**Calculated gap between filled and empty levels and defect formation energy of fluorine interstitials in crystals that contain fluorine**

PBEsol calculations in Quantum ESPRESSO give the gap between filled and empty levels and defect formation energy of the 12 fluorine interstitials in crystals that contain fluorine listed here.

| crystal | crystal structure | defect | gap between filled and empty levels (eV) | defect formation energy (eV) |
|---|---|---|---|---|
| GaF3 | R-3c | F interstitial, cell of 33 atoms | 1.555 | 1.69 |
| BaPbF6 | R-3m | F interstitial, +1.6% biaxial strain in the (0001) plane, cell of 25 atoms | 0.362 | 0.78 |
| K2TiF6 | P-3m1 | F interstitial, cell of 28 atoms | 0.845 | 0.88 |
| ZnF2 | P4_2/mnm | F interstitial, cell of 25 atoms | 0.481 | 4.70 |
| Rb4TiPtF12 | P-3m1 | F interstitial, cell of 37 atoms | 0.000 | 0.87 |
| VF2 | rutile | F interstitial, +0.5% biaxial strain in the (001) plane, cell of 25 atoms | 0.000 | -3.16 |
| CrF3 | R-3c | F interstitial, cell of 33 atoms | 0.438 | 3.51 |
| MnNiF4 | Cmmm | F interstitial, cell of 25 atoms | 0.000 | -0.98 |
| K4PtGeF12 | P-3m1 | F interstitial, cell of 37 atoms | 0.117 | 0.92 |
| LiAsF6 | R-3 | F interstitial, cell of 33 atoms | 1.338 | 1.46 |
| CaF2 | fluorite | F interstitial, cell of 25 atoms | 0.000 | 1.12 |
| Li4NF | I4_1/a | F interstitial, cell of 25 atoms | 0.000 | -3.44 |

Crystals with a larger gap between filled and empty levels mostly have a higher defect formation energy as well. One exception is the F interstitial in BaPbF6. Its gap between filled and empty levels is larger than that of the F interstitial in CaF2, 0.362 eV against 0.000 eV, but its defect formation energy is lower, 0.78 eV against 1.12 eV. Each defect is neutral, and its energy counts atoms as exchanged with the pure elements.